# Computed density, Poisson's ratio and lattice parameter a for crystals of space group P-4m2 that contain selenium

Table 1 lists the density, Poisson's ratio and lattice parameter a of 9 crystals of space group P-4m2 that contain selenium, calculated at the SevenNet-0 level with SevenNet.

```
crystal      density (g/cm³)  Poisson's ratio  a (Å)
ZrHf3Se8                7.39             0.42  4.619
Zr2HfTiSe8              6.20             0.41  4.601
Hg2SeS                  7.35             0.40  4.334
Cd2TeSe                 5.42             0.38  4.525
GaIn2Cu3Se6             5.45             0.36  4.108
MgCdSe2                 4.31             0.34  4.326
Mg2SeS                  2.65             0.33  4.131
Zn2SeS                  4.59             0.32  3.953
Al3CuAs2Se2             4.11             0.32  3.998
```

Crystals with a higher Poisson's ratio tend to have a larger lattice parameter a as well. One departure from this trend involves Hg2SeS and Cd2TeSe: although the Poisson's ratio of Hg2SeS is higher (0.40 versus 0.38), its lattice parameter a, 4.334 Å, is smaller than that of Cd2TeSe, 4.525 Å.